Crystals that contain tin: elastic constant C44, shear modulus and density

For each of 14 crystals that contain tin, the elastic constant C44, shear modulus and density were calculated with r2SCAN+D3(BJ) in VASP 6.6.1 and entered in the table below.

\begin{tabular}{lrrrr}
\hline
crystal & structure & C44 (GPa) & shear modulus (GPa) & density (g/cm³) \\
\hline
SnC & zinc blende & 125 & 92.4 & 6.769 \\
BaSnO3 & cubic perovskite & 106 & 106.6 & 7.175 \\
SrSnO3 & cubic perovskite & 96 & 105.3 & 6.346 \\
CaSnO3 & cubic perovskite & 79 & 95.8 & 5.329 \\
MgSnAs2 & I-42d & 36 & 25.1 & 4.475 \\
CdSnAs2 & I-42d & 35 & 25.7 & 5.663 \\
SnAs & rock salt & 28 & 41.2 & 6.913 \\
SnSb & rock salt & 20 & 31.9 & 7.053 \\
SnSeS & P-3m1 & 9 & 21.4 & 5.170 \\
SnSeS & P3m1 & 9 & 21.5 & 5.181 \\
SnS2 & R-3m & 9 & 22.7 & 4.405 \\
SnSe2 & R-3m & 7 & 18.4 & 5.829 \\
SnTe2 & R-3m & 7 & 11.9 & 6.497 \\
SnI4 & P-43m & 4 & 3.5 & 4.461 \\
\hline
\end{tabular}

The highest elastic constant C44 belongs to SnC (125 GPa) and the lowest to SnI4 (4 GPa). Sorting the table by elastic constant C44 shows the shear modulus increasing for the most part. A departure from this is found for SnC and SrSnO3. Although the elastic constant C44 of SnC is higher (125 GPa versus 96 GPa), its shear modulus is lower (92.4 GPa versus 105.3 GPa). Dividing the table by whether the crystals contain oxygen gives a mean elastic constant C44 of 94 GPa for the 3 that do and 26 GPa for those that do not.